Calculated values of density and bulk modulus for crystals of space group Pm

The density and bulk modulus of 15 crystals of space group Pm were computed at the Stillinger-Weber level with LAMMPS. The table below gives the results. The mean atomic mass in the table was not a calculated result but followed from the formula.

| crystal | mean atomic mass (u) | density (g/cm³) | bulk modulus (GPa) |
|---|---|---|---|
| Zn7HgSeS7 | 60.10 | 4.769 | 82.2 |
| Zn7CdTeSe3S4 | 66.43 | 4.852 | 80.1 |
| Zn6Te3Se2S | 80.42 | 5.318 | 79.5 |
| Zn4TeSe2S | 72.39 | 5.100 | 78.8 |
| Zn4Te3Se | 90.41 | 5.582 | 64.8 |
| Zn3HgSe4 | 89.08 | 6.164 | 64.5 |
| Zn5CdHg2Se8 | 92.02 | 6.219 | 63.0 |
| Zn2Cd2TeSe3 | 90.01 | 5.620 | 60.2 |
| ZnCd3Se3S | 83.95 | 5.435 | 59.6 |
| ZnHg3TeSe2S | 123.09 | 7.538 | 57.2 |
| ZnCd3Te2Se2 | 101.97 | 5.769 | 52.4 |
| Hg4TeSe2S | 140.00 | 8.130 | 52.0 |
| Cd4TeSe2S | 95.91 | 5.610 | 51.8 |
| Zn2Hg4Te3Se3 | 129.40 | 7.441 | 50.6 |
| Cd2Hg2TeSe3 | 123.81 | 7.027 | 49.6 |

- Of all entries, Zn7HgSeS7 gave the highest bulk modulus (82.2 GPa) and Cd2Hg2TeSe3 the lowest (49.6 GPa).
- In general, the mean atomic mass was lower where the bulk modulus was higher.
- Against this, Zn4Te3Se had a higher bulk modulus than ZnCd3Se3S (64.8 GPa and 59.6 GPa), while its mean atomic mass was higher (90.41 u and 83.95 u).
- A further departure was recorded for ZnHg3TeSe2S relative to Cd4TeSe2S. Its bulk modulus was higher (57.2 GPa against 51.8 GPa), and its mean atomic mass was nevertheless higher (123.09 u against 95.91 u).
- The 12 crystals that contain zinc had a mean bulk modulus of 66.1 GPa. The others had a mean of 51.1 GPa.